### Elastic constant C13 and maximum zone-centre phonon frequency without LO shift of crystals that contain iridium

The table lists elastic constant C13 and maximum zone-centre phonon frequency without LO shift for 16 crystals that contain iridium, calculated with MACE-MPA-0 in MACE.

```
crystal              C13 (GPa)  max. phonon at Γ, no LO shift (cm⁻¹)
PtIrO4 (P-42_1m)        155.47                                   631
Al2Ir (P-62m)            97.98                                   399
AlIr2Si2 (P-3m1)        171.45                                   370
Co2PdIrSi8 (P4/mmm)     147.23                                   348
Al9NiAgIr (P4mm)         89.85                                   338
Al9AgIrRu (P4mm)        104.45                                   326
Ti4Ni3Ir (P4/mmm)       153.76                                   285
NbIr6Ge6 (P6/mmm)       160.10                                   280
MgGa6Ir6 (P6/mmm)       113.26                                   267
Ti2CuIr (P4/mmm)        152.57                                   266
TiTaIr2 (P4/mmm)        205.99                                   255
FeNi4Ir2Ge (P4/mmm)     167.54                                   240
Co2Ir (CdI2 type)       135.70                                   236
Mn6PdIr (P-6m2)         −28.29                                   218
TaIr2Mo5 (P-4m2)        172.31                                   212
Zr4Cu3Ir (P4/mmm)       104.96                                   172
```

Elastic constant C13 ranges from −28.29 GPa for Mn6PdIr to 205.99 GPa for TiTaIr2. Sorting the entries by elastic constant C13 does not produce any recognizable order in maximum zone-centre phonon frequency without LO shift. The elastic constant C13 is almost equal for PtIrO4 (155.47 GPa) and Ti4Ni3Ir (153.76 GPa). The maximum zone-centre phonon frequency without LO shift, however, differs clearly: 631 cm⁻¹ against 285 cm⁻¹.